## Ionisation energy and minimum direct gap results for films that contain antimony

All values in this table were calculated with HSE06, using VASP 6.6.1. It covers the ionisation energy and minimum direct gap of 20 films that contain antimony. The structures were not relaxed in these runs. They had been relaxed earlier with r2SCAN.

| crystal | crystal structure | film | ionisation energy (eV) | minimum direct gap (eV) |
|---|---|---|---|---|
| Al4SbAsP2(11-20) | R3m | 4.1 Å | 6.11 | 2.693 |
| AlIn2SbAs2(010) | Imm2 | 8.6 Å | 5.06 | 1.367 |
| CaZrNi2Sb2(11-20) | R3m | 8.7 Å | 3.95 | 0.754 |
| Al3Ga2Sb5(11-20) | R3m | 8.7 Å | 5.13 | 1.806 |
| InCdSbS(11-20) | R3m | 6.6 Å | 5.49 | 1.805 |
| InSb(110) | zinc blende | 6.9 Å | 4.97 | 1.413 |
| Ga2InSbAs2(100) | Imm2 | 8.4 Å | 5.11 | 1.685 |
| GaIn4Sb3As2(010) | Cm | 6.7 Å | 5.10 | 1.138 |
| Al2GaSb3(11-20) | P3m1 | 6.5 Å | 5.25 | 0.962 |
| Al2InSb3(100) | I-4m2 | 11.1 Å | 5.10 | 1.588 |
| Ga2In3Sb2As3(11-20) | R3m | 8.6 Å | 5.13 | 1.420 |
| Al5SbAs2P2(010) | Imm2 | 4.0 Å | 5.39 | 2.074 |
| Al4Sb2AsP(010) | Cm | 4.1 Å | 5.96 | 2.605 |
| Ga2InSb3(100) | I-4m2 | 8.9 Å | 4.87 | 1.146 |
| In3SbP2(010) | Imm2 | 19.3 Å | 4.94 | 0.989 |
| Al5SbAs3P(11-20) | R3m | 6.1 Å | 5.57 | 0.765 |
| GaIn2Sb2As(11-20) | P3m1 | 6.6 Å | 5.09 | 1.125 |
| YPtSb(110) | half-Heusler | 13.8 Å | 3.76 | 0.202 |
| Ga3In2SbAs4(11-20) | R3m | 8.4 Å | 5.24 | 1.631 |
| Al2SbAs(11-20) | P3m1 | 8.4 Å | 5.56 | 2.063 |

The highest ionisation energy in the table belonged to Al4SbAsP2(11-20), at 6.11 eV, and the lowest to YPtSb(110), at 3.76 eV. Crystals with a higher ionisation energy generally had a larger minimum direct gap as well. The trend did not hold for Al5SbAs3P(11-20) compared with Al2InSb3(100). Although Al5SbAs3P(11-20) had the higher ionisation energy (5.57 eV versus 5.10 eV), its minimum direct gap (0.765 eV) was smaller than that of Al2InSb3(100) (1.588 eV). The tendency likewise did not hold for Al2GaSb3(11-20) and InSb(110). The ionisation energy of Al2GaSb3(11-20) was higher at 5.25 eV, compared with 4.97 eV for InSb(110), while its minimum direct gap was smaller, at 0.962 eV compared with 1.413 eV. A pair with almost equal ionisation energy but distinct minimum direct gap was InCdSbS(11-20) and Al5SbAs3P(11-20): 5.49 eV and 5.57 eV, against 1.805 eV and 0.765 eV.